Using LAMMPS 22 Jul 2025 with Stillinger-Weber, we calculated the density and Debye temperature of 9 crystals that contain sulfur. The results are tabulated here.

| crystal | density (g/cm³) | elastic Debye temperature (K) |
|---|---|---|
| ZnCd5SeS5 (Cm) | 4.91 | 321.1 |
| ZnCd9Hg2S12 (Cm) | 5.27 | 303.5 |
| Cd4TeSeS2 (I-4) | 5.41 | 264.9 |
| Cd4TeSeS2 (P1) | 5.41 | 262.6 |
| Zn3Hg3Te2Se3S (P31m) | 6.86 | 207.1 |
| ZnCd2Hg3Te3S3 (Cm) | 6.71 | 202.5 |
| Hg4TeS3 (Cm) | 7.89 | 178.7 |
| Hg5TeSe2S2 (Imm2) | 8.06 | 166.5 |
| Hg5TeSe2S2 (I-4m2) | 8.06 | 166.3 |

We find the lowest Debye temperature for Hg5TeSe2S2 (I-4m2), 166.3 K, and the highest for ZnCd5SeS5, 321.1 K. Where the Debye temperature is higher, the density is usually lower. Compared with ZnCd2Hg3Te3S3, Zn3Hg3Te2Se3S has a higher Debye temperature (207.1 K versus 202.5 K) and yet a higher density (6.86 g/cm³ versus 6.71 g/cm³). Among the 5 crystals that contain cadmium, the mean Debye temperature is 270.9 K. For all others it is 179.7 K.